Point defects in crystals that contain silicon: substitution energy and maximum atomic spin moment

Values of substitution energy and maximum atomic spin moment were computed with PBEsol in VASP 6.6.1 for 11 point defects in crystals that contain silicon. They are listed below.

```
crystal,crystal structure,defect,substitution energy (eV),max. spin moment of an atom (μB)
SiGeN2O,P2_1,"B-doped, cell of 30 atoms",3.0,0.250
Si2GeSnO8,P1,"B-doped, cell of 24 atoms",3.7,0.342
Si3SnO8,Cmmm,"As-doped, cell of 48 atoms",8.8,0.430
Si3Ge3N8,Cc,"C-doped, cell of 28 atoms",3.3,0.370
TiSi2Ge3N8,Pm,"S-doped, cell of 42 atoms",2.6,0.381
LuScSi2O7,C2,"N-doped, cell of 33 atoms",5.2,0.491
SiCO4,I4_1md,"P-doped, cell of 24 atoms",6.6,0.253
Hf2Si3C5,P3m1,"Y-doped, cell of 40 atoms",2.3,0.127
SiO2,I-42d,"N-doped, cell of 24 atoms",5.3,0.540
CoMoSi,half-Heusler,"Nb-doped, cell of 24 atoms",-1.3,0.442
Si2N2O,Cmc2_1,"Au-doped, cell of 40 atoms",10.0,0.264
```

The substitution energy ranges from -1.3 eV for Nb-doped CoMoSi to 10.0 eV for Au-doped Si2N2O. Comparing the maximum atomic spin moment with the substitution energy for these crystals gives no clear relation. The mean substitution energy is 6.1 eV for the 7 crystals that contain oxygen and 1.7 eV for all other crystals in the table.

Here the defects carry no charge, and the energies are calculated for atoms exchanged with the pure elements.